**Oxygen interstitials in crystals that contain tellurium: maximum shift of a host atom and defect formation energy**

For 9 oxygen interstitials in crystals that contain tellurium we tabulate the maximum shift of a host atom and defect formation energy. These are computed results, obtained with PBEsol using VASP.

```
crystal,crystal structure,defect,max. shift of a host atom (Å),defect formation energy (eV)
MgZn2Te3,P3m1,"O interstitial, cell of 25 atoms",1.48,-1.6
MgHgTeSe,P3m1,"O interstitial, cell of 37 atoms",1.03,-1.5
MgTe,wurtzite,"O interstitial, cell of 37 atoms",0.92,-1.5
MgHg2Te3,P3m1,"O interstitial, cell of 25 atoms",0.92,-1.4
Te,Pm-3m,"O interstitial, cell of 33 atoms",0.24,-0.4
ZnTe,wurtzite,"O interstitial, cell of 37 atoms",0.47,-0.4
Zn2TeSe,Cm,"O interstitial, −1.5% biaxial strain in the (11-20) plane, cell of 33 atoms",0.54,-0.2
PdTe2,CdI2 type,"O interstitial, cell of 28 atoms",0.39,0.1
Ni3TeO6,R3,"O interstitial, cell of 41 atoms",0.73,2.4
```

The largest maximum shift of a host atom in the table belongs to the O interstitial in MgZn2Te3, at 1.48 Å, and the smallest to the O interstitial in Te, at 0.24 Å. The maximum shift of a host atom and the defect formation energy tend to move in opposite directions: a larger maximum shift of a host atom mostly goes with a lower defect formation energy.

Compare the O interstitial in Ni3TeO6 with the O interstitial in Te. The maximum shift of a host atom is 0.73 Å for the O interstitial in Ni3TeO6 and 0.24 Å for the O interstitial in Te, so the O interstitial in Ni3TeO6 has the larger maximum shift of a host atom, but its defect formation energy is higher: 2.4 eV against -0.4 eV. Of the crystals in the table, 4 contain magnesium. Their maximum shift of a host atom averages 1.09 Å, against 0.47 Å for the others.